For 8 crystals of space group Immm that contain tin, the band gaps given below were calculated with LDA using GPAW 26.7.0. The calculations start from structures that had already been relaxed with PBEsol. Unlike the other columns, the mean atomic mass derives from the formula rather than from the calculations.

```
crystal	band gap (eV)	mean atomic mass (u)
Si3SnO8	3.5	27.58
ZrHf2SnO8	2.5	57.91
HfSi2SnO8	2.5	40.11
HfSiSn2O8	2.0	47.67
Hf2GeSnO8	1.7	56.36
SnPbBr2O	1.3	100.34
CoNi2Sn6	0.0	98.73
Sn3TeSe2	0.0	106.95
```

Averaged over the 3 crystals that contain silicon, the band gap is 2.7 eV, compared with 1.1 eV for the remaining entries. As the mean atomic mass increases, the band gap tends to decrease. One departure from the trend concerns ZrHf2SnO8 and HfSiSn2O8. The mean atomic mass is 57.91 u for ZrHf2SnO8 and 47.67 u for HfSiSn2O8, while the band gap is 2.5 eV and 2.0 eV respectively, so the band gap of ZrHf2SnO8 is larger.